Table of density of states near the Fermi level and surface energy for films with (001) faces

The following table holds calculated values. It gives the density of states near the Fermi level and surface energy for 7 films with (001) faces. The calculations used PBE in PySCF.

| crystal | crystal structure | film | DOS within 0.2 eV of the Fermi level (states/eV per atom) | surface energy (J/m²) |
|---|---|---|---|---|
| W(001) | bcc | 6.4 Å | 1.18 | 4.0 |
| Tc(001) | fcc | 7.7 Å | 1.20 | 2.9 |
| Ta(001) | bcc | 5.0 Å | 0.82 | 2.5 |
| TaB(001) | rock salt | 11.5 Å | 0.23 | 2.2 |
| MoSi(001) | P2_13 | 9.8 Å | 0.71 | 2.2 |
| WSiGe(001) | Cmcm | 9.3 Å | 0.63 | 1.9 |
| PdAs2(001) | Pa-3 | 9.1 Å | 0.46 | 0.8 |

In most cases, the crystal with the higher surface energy also has the higher density of states near the Fermi level. Compare TaB(001) with WSiGe(001). The surface energy is higher for TaB(001) (2.2 J/m² against 1.9 J/m²). The density of states near the Fermi level is lower for TaB(001) (0.23 states/eV per atom against 0.63 states/eV per atom). This runs against the tendency.